I calculated the maximum gap near the Fermi level, substitution energy and distance to the site's neighbours of 6 hafnium-doped crystals with PBEsol, using VASP 6.6.1, and collect the results in the table below.

| crystal | crystal structure | defect | max. gap near the Fermi level (eV) | substitution energy (eV) | mean distance to neighbours (Å) |
|---|---|---|---|---|---|
| ZrTi3O8 | Pm | Hf-doped, cell of 24 atoms | 2.820 | −0.97 | 2.00 |
| Y2Si2O7 | C2/m | Hf-doped, cell of 33 atoms | 4.469 | 2.69 | 2.14 |
| Sb4Te3S3 | P1 | Hf-doped, cell of 30 atoms | 0.341 | −2.53 | 2.72 |
| BaSr2Ti3O9 | P-3m1 | Hf-doped, cell of 30 atoms | 1.930 | −0.95 | 2.04 |
| TaNbO5 | Pm | Hf-doped, cell of 28 atoms | 1.761 | 0.33 | 2.06 |
| ZrGe3O8 | Immm | Hf-doped, cell of 24 atoms | 1.717 | −5.26 | 2.05 |

As a rule, though not without exception, a crystal with a larger maximum gap near the Fermi level also has a higher substitution energy here. I find a departure from this tendency in Hf-doped ZrTi3O8 and Hf-doped TaNbO5. The maximum gap near the Fermi level is 2.820 eV for Hf-doped ZrTi3O8 and 1.761 eV for Hf-doped TaNbO5, so it is larger for Hf-doped ZrTi3O8, yet the substitution energy of Hf-doped ZrTi3O8, −0.97 eV, is lower than the 0.33 eV of Hf-doped TaNbO5. I find the highest substitution energy for Hf-doped Y2Si2O7 (2.69 eV) and the lowest substitution energy for Hf-doped ZrGe3O8 (−5.26 eV). The defects considered here carry no charge. Their energies are referenced to the pure elements, with which atoms are exchanged.